The calculations covered 16 crystals that contain fluorine. They were done in UPET 0.3.1 with PET-MAD-S 1.6. The table records the elastic constant C33 and minimum optical phonon frequency for each.

| crystal | structure | C33 (GPa) | min. optical phonon at Γ (cm⁻¹) |
|---|---|---|---|
| BaYSe2F | P4/mmm | 153 | 45.8 |
| Y3SiF5 | P-62m | 157 | 74.3 |
| RbClF2 | R-3m | 72 | 95.3 |
| Rb2CdPbF6 | P4/mmm | 106 | -104.1 |
| RbNaMg2F6 | P4/mmm | 149 | -50.6 |
| K2NaBiF6 | P4/mmm | 57 | -61.6 |
| Y3GeF5 | P-62m | 135 | 83.8 |
| Li4CuAsF3 | P6/mmm | 118 | 59.9 |
| CaLiInF6 | P-31c | 78 | 84.0 |
| NaAsF4 | R-3m | 83 | -250.9 |
| LuYSe2F2 | R-3m | 169 | 45.3 |
| Rb2CuBiF6 | P4/mmm | 38 | -40.1 |
| Li3ScCl4F2 | I4/mmm | 115 | -138.4 |
| Ca2AsF | P-3m1 | 96 | -151.1 |
| Cs2CuBiF6 | P4/mmm | 28 | -29.7 |
| K2CuBiF6 | P4/mmm | 38 | -76.3 |

Knowing the elastic constant C33 did not help to predict the minimum optical phonon frequency here. The two were not clearly related. The mean elastic constant C33 was 40 GPa for the 4 crystals that contain bismuth. It was 119 GPa for all other crystals. Some frequencies in the table were negative. By convention, these marked imaginary modes. Such modes showed that this form of the structure was not stable.